Please find below the mean nearest-neighbour distance, Poisson's ratio, elastic constant C44 and elastic constant C33 of 9 crystals of space group R3m, which I calculated with LDA in GPAW.

\begin{tabular}{lrrrr}
\hline
crystal & mean nearest-neighbour distance (Å) & Poisson's ratio & C44 (GPa) & C33 (GPa) \\
\hline
Cd2SeS & 2.5157 & 0.373 & 15.0 & 99 \\
TiSi4C5 & 1.8892 & 0.314 & 34.4 & 489 \\
AlInAs2 & 2.4771 & 0.284 & 29.9 & 128 \\
Al2AsP & 2.3768 & 0.274 & 38.8 & 160 \\
AlBAs2 & 2.1616 & 0.232 & 53.2 & 240 \\
AlBP2 & 2.0632 & 0.230 & 62.6 & 294 \\
GeSe & 2.6474 & 0.213 & 51.5 & 67 \\
GeS & 2.5449 & 0.203 & 63.9 & 72 \\
GeTe & 2.8137 & 0.196 & 46.8 & 64 \\
\hline
\end{tabular}

In the table, Cd2SeS has the highest Poisson's ratio and GeTe the lowest Poisson's ratio, with values of 0.373 and 0.196 respectively. The elastic constant C44 and the Poisson's ratio tend to move in opposite directions: crystals with a higher elastic constant C44 mostly show a lower Poisson's ratio. For AlBP2 and GeTe the tendency is reversed. The elastic constant C44 is 62.6 GPa for AlBP2 and 46.8 GPa for GeTe, while the Poisson's ratio is 0.230 and 0.196, so that the Poisson's ratio of AlBP2 is higher despite its higher elastic constant C44.